## Zirconium-doped crystals: maximum gap near the Fermi level, distance to the site's neighbours and change in volume per atom

Below are 7 zirconium-doped crystals. For each one, the table gives maximum gap near the Fermi level, distance to the site's neighbours and change in volume per atom. The values come from PBE calculations in VASP.

```
crystal,crystal structure,defect,max. gap near the Fermi level (eV),mean distance to neighbours (Å),change in volume (%)
TiO2,P4_2/mnm,"Zr-doped, cell of 24 atoms",1.99,2.09,3.70
Ta2O5,Cmmm,"Zr-doped, cell of 28 atoms",2.33,2.10,1.63
CaSc2SnO6,R3,"Zr-doped, cell of 40 atoms",3.02,2.13,1.17
Cs2GeCl6,Fm-3m,"Zr-doped, cell of 36 atoms",2.41,2.49,1.12
HfTiPb2O6,Pmm2,"Zr-doped, cell of 40 atoms",2.36,2.12,0.65
ScInN2,R-3m,"Zr-doped, cell of 32 atoms",1.11,2.27,-0.25
LuYO3,P3m1,"Zr-doped, cell of 30 atoms",3.93,2.26,-0.90
```

The distance to the site's neighbours ranges from 2.09 Å for Zr-doped TiO2 to 2.49 Å for Zr-doped Cs2GeCl6. Compare distance to the site's neighbours and change in volume per atom. In most cases, the crystal with the larger distance to the site's neighbours has the smaller change in volume per atom.

The tendency does not hold for Zr-doped Cs2GeCl6 and Zr-doped LuYO3. The distance to the site's neighbours is 2.49 Å for Zr-doped Cs2GeCl6 and 2.26 Å for Zr-doped LuYO3. The change in volume per atom is 1.12 % for Zr-doped Cs2GeCl6 and −0.90 % for Zr-doped LuYO3, so larger for Zr-doped Cs2GeCl6. Compare Zr-doped TiO2 and Zr-doped Ta2O5. The distance to the site's neighbours is almost equal (2.09 Å, 2.10 Å). The change in volume per atom is not (3.70 %, 1.63 %).